Calculated density and mean nearest-neighbour distance for crystals that contain aluminium

The table below lists 9 crystals that contain aluminium. For each crystal it gives the density and mean nearest-neighbour distance. All values were calculated with PET-OMat-S in UPET 0.3.1.

```
crystal,density (g/cm³),mean nearest-neighbour distance (Å)
ScAl2GaN4 (P2/m),4.874,2.0805
Sc5Al3N8 (Pm),4.167,2.1359
AlCo (P4/nmm),5.707,2.4191
AlIn3As3N (P3m1),5.181,2.4305
AlCu3 (Fm-3m),7.294,2.5246
Gd3AlC (Pm-3m),7.054,2.6722
Al2CuAg (P4mm),6.098,2.6973
AlGaIn4Sb6 (P3m1),5.180,2.7815
TiAl3 (Pmm2),3.288,2.7831
```

The density is highest for AlCu3. Its value is 7.294 g/cm³. The density is lowest for TiAl3. Its value is 3.288 g/cm³. We looked for a connection between the mean nearest-neighbour distance and the density. In this table, none is clearly visible. The mean nearest-neighbour distance hardly differs between AlGaIn4Sb6 (2.7815 Å) and TiAl3 (2.7831 Å). The density differs clearly: 5.180 g/cm³ for AlGaIn4Sb6, 3.288 g/cm³ for TiAl3.